## Effective hole mass and minimum direct gap for crystals that contain yttrium

This table holds calculated effective hole mass and minimum direct gap for 15 crystals that contain yttrium. The calculations used r2SCAN as implemented in VASP. Structures: relaxed with PBE before these calculations. The mean atomic mass requires no calculation beyond the formula.

| crystal | structure | mean atomic mass (u) | hole mass (mₑ) | minimum direct gap (eV) |
|---|---|---|---|---|
| Y2GaInN4 | Cm | 52.3 | 0.600 | 1.3 |
| YSc2N3 | C2/m | 36.8 | 0.366 | 0.9 |
| YAlGa4N6 | P3m1 | 39.9 | 0.669 | 2.2 |
| YAgSe2 | P3m1 | 88.7 | 0.523 | 1.2 |
| YInSi2O7 | C2 | 33.8 | 2.598 | 4.1 |
| YScN2 | P4/mmm | 40.5 | 0.365 | 0.4 |
| YTaO4 | P-4m2 | 55.6 | 1.415 | 3.2 |
| YInN2 | R-3m | 57.9 | 0.655 | 2.2 |
| YAl2In3N6 | Cm | 47.6 | 1.187 | 1.3 |
| YBiTeO2 | I4mm | 91.5 | 0.395 | 1.8 |
| LuYO3 | P3m1 | 62.4 | 0.874 | 4.9 |
| LuYAl2O6 | P-3m1 | 41.4 | 1.206 | 4.6 |
| YAl4BN6 | P3m1 | 24.3 | 0.910 | 3.1 |
| YGaO3 | R-3c | 41.3 | 1.259 | 4.5 |
| Y3Al3In2N8 | Cm | 43.1 | 1.637 | 1.9 |

- A larger minimum direct gap mostly goes with a larger effective hole mass in this table.
- LuYO3 has a larger minimum direct gap than Y3Al3In2N8 (4.9 eV against 1.9 eV). Its effective hole mass is nevertheless smaller: 0.874 mₑ against 1.637 mₑ.
- YScN2 sits at the bottom in effective hole mass with 0.365 mₑ. YInSi2O7 sits at the top with 2.598 mₑ.
- Of the listed crystals, 5 contain indium. Their mean effective hole mass is 1.335 mₑ, against 0.798 mₑ for the remainder.